This entry covers 11 crystals of three elements. Their minimum direct gap, formation energy and density come from rVV10 calculations run in the unnamed code. The column for the mean atomic mass is taken from the formula rather than from the calculations.

```
crystal	mean atomic mass (u)	minimum direct gap (eV)	formation energy (eV/atom)	density (g/cm³)
H8C13S (P2/c)	8.92	2.387	-0.0619	1.45
SeCO (R3m)	35.66	3.792	-0.3938	2.66
CaSnO2 (P4mm)	47.70	1.807	-2.1351	4.40
Mg2Al2Se5 (P-3m1)	55.27	0.929	-1.0251	3.83
CdSn3O4 (P4mm)	66.57	1.262	-1.2628	5.94
ZrSeS (P2/m)	67.42	0.639	-1.5067	4.55
TaBr3O (C2/m)	87.33	1.903	-1.7490	5.82
Hf3Se2S4 (P-3m1)	91.29	1.321	-1.5563	6.39
In2ICl (Amm2)	98.00	1.224	-0.8772	4.73
Sc2SnTe4 (R-3m)	102.72	0.755	-0.8790	5.38
InBiSe3 (R3m)	112.14	0.744	-0.4209	6.60
```

The largest minimum direct gap belongs to SeCO, and the smallest to ZrSeS. A higher mean atomic mass tends to come with a smaller minimum direct gap in this table. It does not hold for TaBr3O and Mg2Al2Se5. Here the crystal with the higher mean atomic mass, TaBr3O (87.33 u against 55.27 u), is also the one whose minimum direct gap is larger (1.903 eV against 0.929 eV). Averaged over the 4 crystals that contain oxygen, the minimum direct gap is 2.191 eV. For the rest it is 1.143 eV.